Below are 19 sheets that contain selenium. Their interlayer binding energy and layer spacing come from calculations with PET-OMAD-S+D3(BJ) in UPET.

```
crystal,form,binding energy of the two layers (J/m²),layer spacing (Å)
GaInSe2,"turned 180°, Se over Se",0.333,8.59
PtSe2,"parallel, Se over Pt",0.787,5.18
SiSeS,"parallel, Se over Se",0.512,5.72
In2SeS,"parallel, Se over S",0.301,8.69
Bi2Te2Se,"parallel, Te over Se",0.675,9.75
SnSeS,"turned 180°, S over S",0.504,5.74
MoSe2,"parallel, Se over Mo",0.837,6.17
ZrSeS,"turned 180°, S over S",0.641,5.76
InSe,"parallel, Se over Se",0.318,8.81
ScSbTe2Se,"parallel, Se over Te",0.444,10.39
Sb2TeSe2,"parallel, Se over Se",0.395,10.34
Al2SeS,"parallel, Se over S",0.303,8.35
InBiTe2Se,"turned 180°, Te over In",0.691,9.52
Sb2TeSeS,"parallel, Te over Se",0.677,9.38
ZnSnSe2,"parallel, Se over Se",0.362,8.26
GaSe,"turned 180°, Se over Se",0.330,8.34
ScBiTeSe2,"parallel, Te over a deeper Se",0.740,9.54
Y2Te2Se,"turned 180°, Te over Y",0.612,9.79
MoSeS,"turned 180°, Se over S",0.604,6.59
```

The layer spacing is largest for ScSbTe2Se, at 10.39 Å. It is smallest for PtSe2, at 5.18 Å. There is no clear trend between layer spacing and interlayer binding energy in this set of crystals. Of the crystals in the table, 7 contain tellurium. On average, their layer spacing is 9.82 Å. For the remaining ones it is 7.18 Å.